# The maximum zone-centre phonon frequency without LO shift and minimum optical phonon frequency of crystals of two elements

We calculated the maximum zone-centre phonon frequency without LO shift and minimum optical phonon frequency of 6 crystals of two elements. The calculations used optB88-vdW and were run in CP2K 2026.2. Unlike the other columns, the mean atomic mass was not calculated. It is taken from the formula.

```
crystal,structure,"max. phonon at Γ, no LO shift (cm⁻¹)",mean atomic mass (u),min. optical phonon at Γ (cm⁻¹)
WSi2,I4/mmm,422.9,80.0,240
Ag3P,ReO3 type,342.3,88.6,-63
ZrS2,CdI2 type,318.1,51.8,145
Bi2S3,R-3m,252.9,102.8,42
CdCl2,R-3m,224.5,61.1,130
CdTe,wurtzite,138.0,120.0,27
```

WSi2 has the highest minimum optical phonon frequency in the table, 240 cm⁻¹. Ag3P has the lowest, −63 cm⁻¹. The minimum optical phonon frequency and the mean atomic mass tend to move in opposite directions. A higher minimum optical phonon frequency usually comes with a lower mean atomic mass. An exception to the trend: WSi2 has a higher minimum optical phonon frequency than ZrS2 (240 cm⁻¹ against 145 cm⁻¹), but a higher mean atomic mass (80.0 u against 51.8 u).

Imaginary phonon frequencies are shown in the table with a negative sign. Any such value means that this form of the structure is not stable.